Calculations with PBEsol in Quantum ESPRESSO gave the formation energy, mean nearest-neighbour distance and band gap for 18 crystals of space group Pn-3m, which are tabulated below.

| crystal | formation energy (eV/atom) | mean nearest-neighbour distance (Å) | band gap (eV) |
|---|---|---|---|
| Sr2ClF3 | -3.421 | 2.665 | 5.829 |
| Ba2ClF3 | -3.404 | 2.832 | 5.917 |
| NaLi3O2 | -1.579 | 2.132 | 3.808 |
| K3LiO2 | -1.045 | 2.637 | 1.638 |
| Li2S | -0.996 | 2.250 | 2.799 |
| NaLi3Te2 | -0.944 | 2.904 | 2.495 |
| Na3LiTe2 | -0.890 | 3.073 | 2.177 |
| Mg3P2 | -0.472 | 2.590 | 0.985 |
| LiCu3O2 | -0.338 | 2.160 | 0.000 |
| Mg3Sb2 | -0.251 | 2.857 | 0.418 |
| Ag2O | -0.041 | 2.042 | 0.000 |
| Cu2S | -0.017 | 2.107 | 1.308 |
| Ag2S | 0.036 | 2.309 | 1.637 |
| Cd3As2 | 0.122 | 2.748 | 0.000 |
| Cd3Sb2 | 0.154 | 2.904 | 0.000 |
| Zn3Sb2 | 0.179 | 2.698 | 0.000 |
| Hg3Sb2 | 0.221 | 2.924 | 0.000 |
| In2S | 0.466 | 2.712 | 0.000 |

The mean nearest-neighbour distance ranged from 2.042 Å for Ag2O to 3.073 Å for Na3LiTe2. Within this set of crystals, the formation energy showed no clear dependence on the mean nearest-neighbour distance. Replacing one element by the next heavier member of its group increased the mean nearest-neighbour distance at each step: Zn3Sb2 2.698 Å, Cd3Sb2 2.904 Å, Hg3Sb2 2.924 Å. The formation energy of Sr2ClF3 (-3.421 eV/atom) and that of K3LiO2 (-1.045 eV/atom) differed clearly, although their mean nearest-neighbour distance was nearly the same, at 2.665 Å and 2.637 Å.